# A table of mean nearest-neighbour distance and density for crystals that contain nickel

Here we have 13 crystals that contain nickel, and for each one the table lists the mean nearest-neighbour distance and density, all calculated with r2SCAN in VASP.

```
crystal	mean nearest-neighbour distance (Å)	density (g/cm³)
MnNi6Pt5 (P4/mmm)	2.59	14.7
MnFeNi4Pt2 (Pmmm)	2.58	12.3
Ni6PtSn (P4/mmm)	2.56	11.3
Co2NiPtGe4 (Pm)	2.37	9.9
InNi3Pd3Sn (Pmm2)	2.52	9.5
NbNi (Pmma)	2.62	9.0
Ni3PtSi4 (P4/mmm)	2.46	8.5
Nb8Ni2SiSb (P422)	2.57	8.3
Ni3WSi3Ge (Pm)	2.35	8.3
NiRh2O4 (spinel)	1.99	7.1
NiPtSi4 (P4/mmm)	2.38	7.0
MgCoNi2C (P4/mmm)	2.03	6.6
NaNiO2 (C2/m)	2.00	4.8
```

Nothing in the table has a mean nearest-neighbour distance above that of NbNi, 2.62 Å, or below that of NiRh2O4, 1.99 Å. Broadly, crystals with a larger mean nearest-neighbour distance also have a higher density, though not every pair follows this. Not every pair fits. With 2.57 Å, Nb8Ni2SiSb has a larger mean nearest-neighbour distance than Co2NiPtGe4 (2.37 Å), and still its density of 8.3 g/cm³ is lower than that of Co2NiPtGe4, 9.9 g/cm³. Look also at NbNi and Ni6PtSn. With 2.62 Å against 2.56 Å, NbNi has the larger mean nearest-neighbour distance, but its density of 9.0 g/cm³ is lower than the 11.3 g/cm³ of Ni6PtSn, so this pair breaks the tendency as well. Look at MnFeNi4Pt2 and Nb8Ni2SiSb. Their mean nearest-neighbour distance is nearly the same (2.58 Å, 2.57 Å), but the density is not: 12.3 g/cm³ for MnFeNi4Pt2, 8.3 g/cm³ for Nb8Ni2SiSb.